### Density, density of states near the Fermi level, volume per atom and formation energy of crystals of space group C2/m

The following 9 crystals of space group C2/m are listed with their density, density of states near the Fermi level, volume per atom and formation energy, as calculated in Quantum ESPRESSO 7.5 with PBEsol.

| crystal | density (g/cm³) | DOS within 0.2 eV of the Fermi level (states/eV per atom) | volume per atom (Å³) | formation energy (eV/atom) |
|---|---|---|---|---|
| ZrHf3N4 | 12.349 | 0.31 | 11.476 | -1.9637 |
| Hf2TiMoC4 | 10.319 | 0.34 | 11.040 | -0.7515 |
| ZrHfMo2C4 | 9.497 | 0.32 | 11.140 | -0.5179 |
| W2MoSi6 | 8.758 | 0.09 | 13.317 | -0.4990 |
| Ti3Al2Co2 | 5.447 | 0.88 | 13.738 | -0.3511 |
| Al4CoCu | 4.790 | 0.32 | 13.312 | -0.2133 |
| Cd2Au3 | 15.139 | 0.27 | 17.895 | -0.1564 |
| Li4Mg | 0.856 | 0.50 | 20.211 | -0.0230 |
| Mg4Ni3 | 4.101 | 0.62 | 15.808 | -0.0184 |

In most cases, the higher the formation energy, the larger the volume per atom. Against the tendency: formation energy -0.7515 eV/atom for Hf2TiMoC4 and -1.9637 eV/atom for ZrHf3N4, volume per atom 11.040 Å³ and 11.476 Å³. The volume per atom of Hf2TiMoC4 is thus smaller despite its higher formation energy. The 3 crystals that contain hafnium have a mean volume per atom of 11.219 Å³, the others one of 15.713 Å³. The volume per atom of Li4Mg, 20.211 Å³, is the largest in the table. That of Hf2TiMoC4, 11.040 Å³, is the smallest.